### Calculated lattice parameter a and density for crystals with the fcc structure

I ran BLYP calculations in VASP for 10 crystals with the fcc structure. The table gives their lattice parameter a and density.

```
crystal  a (Å)  density (g/cm³)
Li        4.31              0.6
K         6.73              0.9
Rb        7.28              1.5
Sc        4.64              3.0
Se        4.51              5.7
La        5.43              5.8
Tc        3.93             10.6
Pd        4.03             10.8
Au        4.27             16.8
Pt        4.06             19.4
```

Density and lattice parameter a mostly move in opposite directions. Where the density is higher, the lattice parameter a is usually smaller. Against this, La has a higher density than Li (5.8 g/cm³ against 0.6 g/cm³). Its lattice parameter a, 5.43 Å, is larger than that of Li, 4.31 Å. A further case is Au next to Tc. The density is 16.8 g/cm³ for Au and 10.6 g/cm³ for Tc, which makes it higher for Au. The lattice parameter a of Au, at 4.27 Å, is still larger than that of Tc, at 3.93 Å. Pt has the highest density in the table, at 19.4 g/cm³. Li has the lowest, at 0.6 g/cm³.